Crystals of two elements: mean nearest-neighbour distance, formation energy and density

We run UPET with PET-MAD-S 1.6 on 15 crystals of two elements and report their calculated mean nearest-neighbour distance, formation energy and density in the table. Unlike the other columns, the mean atomic mass depends only on the formula.

| crystal | mean nearest-neighbour distance (Å) | formation energy (eV/atom) | density (g/cm³) | mean atomic mass (u) |
|---|---|---|---|---|
| NaSn3 (Cu3Au type) | 3.33 | −0.07 | 6.04 | 94.8 |
| BiSb (P2/m) | 2.93 | 0.00 | 7.97 | 165.4 |
| Al2Pb (CdI2 type) | 2.91 | 0.31 | 6.60 | 87.1 |
| YSe (rock salt) | 2.88 | −2.03 | 5.83 | 83.9 |
| Ta3Nb (Cmmm) | 2.86 | 0.00 | 14.51 | 158.9 |
| NbRh (P4/mmm) | 2.78 | −0.45 | 10.38 | 97.9 |
| AlAg (P2/m) | 2.77 | −0.02 | 6.79 | 67.4 |
| CaGa2 (R-3m) | 2.65 | −0.43 | 4.03 | 59.8 |
| PtMo3 (Pm-3n) | 2.57 | −0.11 | 12.93 | 120.7 |
| IrMo3 (Pm-3n) | 2.56 | −0.09 | 13.04 | 120.0 |
| NbS (rock salt) | 2.53 | −0.61 | 6.44 | 62.5 |
| ZrS2 (P4_2/nmc) | 2.52 | −1.59 | 4.07 | 51.8 |
| YN (P4/nmm) | 2.29 | −1.49 | 5.41 | 51.5 |
| Ta2N (I4_1/amd) | 2.13 | −0.94 | 15.57 | 125.3 |
| MoB4 (Immm) | 1.86 | −0.19 | 5.51 | 27.8 |

Crystals with a higher density mostly have a higher mean atomic mass as well. One exception involves AlAg and NaSn3. The density of AlAg is higher (6.79 g/cm³ against 6.04 g/cm³), but its mean atomic mass is lower (67.4 u against 94.8 u).

Although the atoms of NaSn3 are heavier than those of AlAg, NaSn3 has the lower density. Density is mean atomic mass over volume per atom, and the volume per atom of NaSn3 (26.08 Å³) exceeds that of AlAg (16.49 Å³). A similar exception appears for IrMo3 and BiSb: the density of IrMo3 is higher than that of BiSb (13.04 g/cm³ against 7.97 g/cm³), but the mean atomic mass of IrMo3 is lower (120.0 u against 165.4 u). BiSb is the less dense of the two although its atoms are heavier. The reason is that they take up more room, with a volume per atom of 34.45 Å³ against 15.29 Å³ for IrMo3. Ta2N shows the highest density in the table (15.57 g/cm³), while CaGa2 shows the lowest (4.03 g/cm³).